Using CP2K with PBE+D3, the maximum atomic spin moment and gap between filled and empty levels were calculated for 12 point defects in crystals that contain silicon, and the table below gives the values. Structural relaxation had already been done with PBE, and the calculations use those structures.

```
crystal,crystal structure,defect,max. spin moment of an atom (μB),gap between filled and empty levels (eV)
Si4SnC5,P3m1,"C vacancy (site 3 of 5), cell of 29 atoms",0.000,0.000
Si2GeO6,C2,25% Al,0.279,0.000
Si5GeN8,I-4,"Si vacancy (site 1 of 2), cell of 27 atoms",0.787,0.050
Si2GeN4,Cc,"Si vacancy (site 1 of 2), cell of 27 atoms",0.770,0.059
Si3Ge3N8,Pm,12.5% C,0.838,0.267
Si3N4,P31c,"Sb-doped, cell of 28 atoms",0.503,0.307
Zn2SiO4,I-42d,"Si vacancy, cell of 27 atoms",0.863,0.510
BaSi6N8,Imm2,"C-doped, cell of 30 atoms",0.779,0.750
Si3GeO8,C2,"Si vacancy (site 2 of 2), cell of 23 atoms",0.976,0.928
SiO2,P3_221,"N-doped, cell of 27 atoms",0.910,1.065
Ge2SiN4,I-42d,"C-doped, cell of 28 atoms",0.779,1.109
SiGe2PbO8,C2,6.25% N,1.000,1.614
```

Where the maximum atomic spin moment is larger, the gap between filled and empty levels is mostly larger too. An exception to the tendency is found in the Si vacancy in Zn2SiO4 and C-doped Ge2SiN4, where the maximum atomic spin moment is larger for the Si vacancy in Zn2SiO4 (0.863 μB versus 0.779 μB) while the gap between filled and empty levels of the Si vacancy in Zn2SiO4 is smaller (0.510 eV versus 1.109 eV). The 5 crystals that contain oxygen have a mean gap between filled and empty levels of 0.823 eV, the others one of 0.363 eV.